Below are the elastic constant C44 and maximum zone-centre phonon frequency without LO shift of 8 crystals of three elements, all computed with PET-OMAD-S using UPET.

| crystal | structure | C44 (GPa) | max. phonon at Γ, no LO shift (cm⁻¹) |
|---|---|---|---|
| B7PN6 | I-4m2 | 383.7 | 1189.48 |
| Ti4CN3 | P4/mmm | 145.2 | 655.44 |
| AlIn6N7 | I-4m2 | 77.6 | 623.68 |
| Re3S3N2 | P-62m | 53.2 | 513.03 |
| RuWSi2 | Heusler | 62.4 | 319.45 |
| AlGa7Sb8 | P3m1 | 22.6 | 314.09 |
| Ga7Sb4As3 | R3m | 27.7 | 248.31 |
| SrMg2Sb2 | P-3m1 | 29.0 | 232.95 |

B7PN6 tops the table in maximum zone-centre phonon frequency without LO shift with 1189.48 cm⁻¹, while SrMg2Sb2 is at the bottom with 232.95 cm⁻¹. A higher elastic constant C44 tends to go with a higher maximum zone-centre phonon frequency without LO shift. SrMg2Sb2 goes against this: its elastic constant C44 is higher than that of AlGa7Sb8 (29.0 GPa against 22.6 GPa), yet its maximum zone-centre phonon frequency without LO shift is lower (232.95 cm⁻¹ against 314.09 cm⁻¹). Mean maximum zone-centre phonon frequency without LO shift: 745.41 cm⁻¹ for the 4 crystals that contain nitrogen, 278.70 cm⁻¹ for the others.